We report the effective electron mass and band gap of 9 crystals that contain oxygen. Each value was calculated with GLLB-SC, as implemented in GPAW. All structures used here were relaxed beforehand with r2SCAN.

| crystal | structure | electron mass (mₑ) | band gap (eV) |
|---|---|---|---|
| SnSiO4 | Pc | 0.7 | 6.31 |
| Zr2HfTiO8 | I-4 | 3.4 | 5.71 |
| TiSiO4 | P-3m1 | 1.5 | 5.62 |
| Hf2SiGeO8 | Cmm2 | 0.6 | 5.35 |
| Na4SnO3 | Cc | 1.4 | 4.01 |
| BaSnO3 | cubic perovskite | 0.2 | 2.90 |
| In2O3 | Fdd2 | 0.2 | 2.20 |
| InCuO2 | R-3m | 0.4 | 1.57 |
| BaTiSO2 | P4/mmm | 0.5 | 1.51 |

Of the crystals in the table, SnSiO4 has the largest band gap (6.31 eV) and BaTiSO2 the smallest band gap (1.51 eV). Crystals with a larger effective electron mass tend to have a larger band gap as well. BaTiSO2 departs from this trend. Its effective electron mass is larger than that of BaSnO3 (0.5 mₑ against 0.2 mₑ), yet its band gap is smaller (1.51 eV against 2.90 eV).